Computed formation energy, density and mean nearest-neighbour distance for a set of crystals of two elements

For 12 crystals of two elements, the formation energy, density and mean nearest-neighbour distance were calculated with MACE-MPA-0 using MACE, and the results are collected in the following table.

| crystal | structure | formation energy (eV/atom) | density (g/cm³) | mean nearest-neighbour distance (Å) |
|---|---|---|---|---|
| AuPd3 | Cu3Au type | -0.0548 | 13.34 | 2.83 |
| Zr2Si | I4/mcm | -0.7834 | 6.02 | 2.77 |
| Hf3Ge2 | P4/mbm | -0.7057 | 12.10 | 2.70 |
| GaRu3 | I4/mmm | 0.0054 | 11.07 | 2.70 |
| CuMo2 | P-3m1 | 0.3679 | 9.48 | 2.70 |
| Ta3Si | Pm-3n | -0.3488 | 14.60 | 2.61 |
| IrGe | Pnma | -0.3302 | 13.80 | 2.49 |
| Si3Pb | P-4m2 | 0.2903 | 4.82 | 2.47 |
| GeC | P3m1 | 0.3706 | 5.68 | 2.00 |
| SnO2 | I-42d | -1.4875 | 3.64 | 1.97 |
| Cr3B4 | Immm | -0.4744 | 5.97 | 1.92 |
| Li2O | Pn-3m | -1.6057 | 1.30 | 1.84 |

The two ends of the range in mean nearest-neighbour distance are marked by AuPd3, with 2.83 Å, and by Li2O, with 1.84 Å. On the whole, the mean nearest-neighbour distance follows the density, with crystals of higher density mostly showing a larger mean nearest-neighbour distance. Comparing IrGe with Zr2Si shows a departure from the tendency: IrGe has the higher density (13.80 g/cm³ versus 6.02 g/cm³) but the smaller mean nearest-neighbour distance (2.49 Å versus 2.77 Å).